### Fermi velocity, mean nearest-neighbour distance and degree of spin polarisation near the Fermi level for a set of crystals that contain manganese

We report here the Fermi velocity, mean nearest-neighbour distance and degree of spin polarisation near the Fermi level of 6 crystals that contain manganese, each calculated with PBE in the unnamed code.

| crystal | structure | mean Fermi velocity (×10⁵ m/s) | mean nearest-neighbour distance (Å) | degree of spin polarisation (%) |
|---|---|---|---|---|
| MnB | Cmcm | 3.14 | 1.9872 | 3 |
| TaMn | Cmmm | 4.06 | 2.5686 | 40 |
| NbMn | Cmmm | 3.79 | 2.5829 | 42 |
| MnW | Cmmm | 4.56 | 2.5837 | 39 |
| Mn2AlGa | Pmmm | 4.28 | 2.6313 | 35 |
| MnW | R-3m | 4.22 | 2.6502 | 14 |

No clear relation between mean nearest-neighbour distance and degree of spin polarisation near the Fermi level is apparent in this table.